## Values of band gap and formation energy for crystals of space group P2_13 that contain sulfur

The table lists the band gap and formation energy of 7 crystals of space group P2_13 that contain sulfur, calculated with PBEsol in GPAW 26.7.0. The mean atomic mass comes from the formula, not from the calculations.

```
crystal  band gap (eV)  formation energy (eV/atom)  mean atomic mass (u)
NiAsS             0.00                       -0.43                  55.2
ZrSO              2.35                       -2.63                  46.4
RhSbS             0.90                       -0.65                  85.6
CoAsS             0.88                       -0.58                  55.3
PtSnS             0.64                       -0.65                 115.3
NiSbS             0.00                       -0.42                  70.8
PdAsS             0.00                       -0.42                  71.1
```

On the whole, the formation energy falls as the band gap rises, though not in every case. The tendency does not hold for CoAsS and PtSnS: the band gap of CoAsS is larger (0.88 eV against 0.64 eV), but its formation energy, -0.58 eV/atom, is higher than that of PtSnS, -0.65 eV/atom.

Band gaps calculated with PBEsol are usually smaller than measured ones.